### Films that contain barium: ionisation energy, electron affinity and minimum direct gap

The values in this table are calculated ionisation energy, electron affinity and minimum direct gap for 6 films that contain barium, obtained with HSE06@PBE as implemented in GPAW. The crystal structures were relaxed beforehand with r2SCAN.

```
crystal,crystal structure,film,ionisation energy (eV),electron affinity (eV),minimum direct gap (eV)
BaO(001),rock salt,5.5 Å,4.130,1.02,3.33
BaMoS4(001),I4_1/a,12.2 Å,6.362,4.13,2.25
BaCl2(010),Pnma,7.0 Å,7.973,1.55,6.42
BaO2(001),I4/mmm,6.8 Å,5.707,1.49,4.24
BaCd2As2(10-11),P-3m1,13.9 Å,4.642,3.72,0.92
BaS(11-20),NiAs type,8.7 Å,4.798,1.62,3.18
```

Across the table, the minimum direct gap tends to be smaller in crystals whose electron affinity is larger. Compare BaCl2(010) and BaO(001): the electron affinity is 1.55 eV for BaCl2(010) and 1.02 eV for BaO(001), while the minimum direct gap is 6.42 eV and 3.33 eV. So the crystal with the larger electron affinity here has the larger minimum direct gap. At 6.42 eV, the minimum direct gap of BaCl2(010) is the largest in the table. The smallest is that of BaCd2As2(10-11), at 0.92 eV.